### Calculated volume per atom and effective electron mass of crystals that contain sulfur

The table below lists the volume per atom and effective electron mass of 10 crystals that contain sulfur, which I calculated with PBE in CP2K. The mean atomic mass in the table is not a result of the calculations but follows directly from the chemical formula. Measured volumes are usually slightly smaller than those from PBE. The densities reported here are therefore likely slightly low.

```json
[
  {"crystal": "CdSO4", "structure": "Pmn2_1", "volume per atom (Å³)": 13.15, "mean atomic mass (u)": 34.74, "electron mass (mₑ)": 0.411},
  {"crystal": "SrMgS2", "structure": "R-3m", "volume per atom (Å³)": 22.62, "mean atomic mass (u)": 44.01, "electron mass (mₑ)": 0.431},
  {"crystal": "Na3PSe2S2", "structure": "Fmm2", "volume per atom (Å³)": 23.99, "mean atomic mass (u)": 40.25, "electron mass (mₑ)": 0.664},
  {"crystal": "ZnCd3S4", "structure": "P-4m2", "volume per atom (Å³)": 24.68, "mean atomic mass (u)": 66.36, "electron mass (mₑ)": 0.125},
  {"crystal": "LiInS2", "structure": "Pmmm", "volume per atom (Å³)": 25.28, "mean atomic mass (u)": 46.47, "electron mass (mₑ)": 0.518},
  {"crystal": "CaZnCdS3", "structure": "P3m1", "volume per atom (Å³)": 25.84, "mean atomic mass (u)": 52.34, "electron mass (mₑ)": 0.179},
  {"crystal": "Zn3CdTe2SeS", "structure": "Pmm2", "volume per atom (Å³)": 27.39, "mean atomic mass (u)": 84.35, "electron mass (mₑ)": 0.079},
  {"crystal": "Zn2Cd3Te2Se2S", "structure": "Cm", "volume per atom (Å³)": 28.84, "mean atomic mass (u)": 91.32, "electron mass (mₑ)": 0.061},
  {"crystal": "Cd2TeS", "structure": "P-4m2", "volume per atom (Å³)": 31.36, "mean atomic mass (u)": 96.12, "electron mass (mₑ)": 0.058},
  {"crystal": "RbAgS", "structure": "I4/mmm", "volume per atom (Å³)": 38.12, "mean atomic mass (u)": 75.13, "electron mass (mₑ)": 0.474}
]
```

There is a general tendency for the volume per atom to be larger when the mean atomic mass is higher. For Zn2Cd3Te2Se2S and RbAgS, the trend is reversed: Zn2Cd3Te2Se2S has the higher mean atomic mass of the two (91.32 u and 75.13 u), but the volume per atom of Zn2Cd3Te2Se2S (28.84 Å³) is smaller than that of RbAgS (38.12 Å³). The smallest volume per atom in this set is that of CdSO4 (13.15 Å³), and the largest is that of RbAgS (38.12 Å³).